**Tabulated mean nearest-neighbour distance and net spin moment per atom for crystals that contain iron**

Collected below are the mean nearest-neighbour distance and net spin moment per atom of 6 crystals that contain iron, obtained from PBE calculations carried out with the unnamed code.

```
crystal            mean nearest-neighbour distance (Å)  net moment per atom (μB)
LiFeAsO4 (Pnma)                                   1.82                       0.6
Fe7Ge4 (P-6m2)                                    2.39                       1.2
La2ScFeO6 (R-3)                                   2.11                       0.5
FeCoNiPt (P4/mmm)                                 2.52                       1.4
MnFeGe2 (P2_1)                                    2.39                       0.8
Fe2Ni2Mo (C2/m)                                   2.44                       1.0
```

Of the crystals listed, FeCoNiPt has the largest net spin moment per atom, at 1.4 μB, and La2ScFeO6 the smallest, at 0.5 μB. Crystals with a larger net spin moment per atom tend to have a larger mean nearest-neighbour distance as well. Counter to this trend, the net spin moment per atom of LiFeAsO4 (0.6 μB) is larger than that of La2ScFeO6 (0.5 μB), and yet the mean nearest-neighbour distance of LiFeAsO4 (1.82 Å) is smaller than that of La2ScFeO6 (2.11 Å).